**On the formation energy, effective hole mass and effective electron mass of crystals that contain zinc**

For 7 crystals that contain zinc, formation energy, effective hole mass and effective electron mass were calculated with r2SCAN+rVV10 in the unnamed plane-wave code and are tabulated below. The mean atomic mass is taken from the formula rather than computed.

```
crystal,mean atomic mass (u),formation energy (eV/atom),hole mass (mₑ),electron mass (mₑ)
ZnCd2S3 (Imm2),64.40,-0.892,0.37,0.2
ZnS (wurtzite),48.72,-1.026,0.49,0.2
ZnCdSn2O6 (R3),51.12,-1.697,1.30,0.2
MgZn4O5 (I-4m2),36.58,-1.898,0.77,0.2
ZnHgI4 (P-4m2),128.93,-0.763,0.60,0.3
Mg4Zn2CdO7 (C2/m),32.31,-2.321,1.23,0.3
ZnPb2H6 (P2_1/c),53.98,0.329,0.42,0.3
```

ZnCdSn2O6 shows the largest effective hole mass here (1.30 mₑ), while ZnCd2S3 shows the smallest (0.37 mₑ). Broadly, a crystal with a higher formation energy has a smaller effective hole mass. One case against the tendency is ZnCdSn2O6 versus MgZn4O5: formation energy −1.697 eV/atom against −1.898 eV/atom, but effective hole mass 1.30 mₑ against 0.77 mₑ, so the effective hole mass of ZnCdSn2O6 is larger. The 3 crystals that contain oxygen have a mean effective hole mass of 1.10 mₑ, the others one of 0.47 mₑ.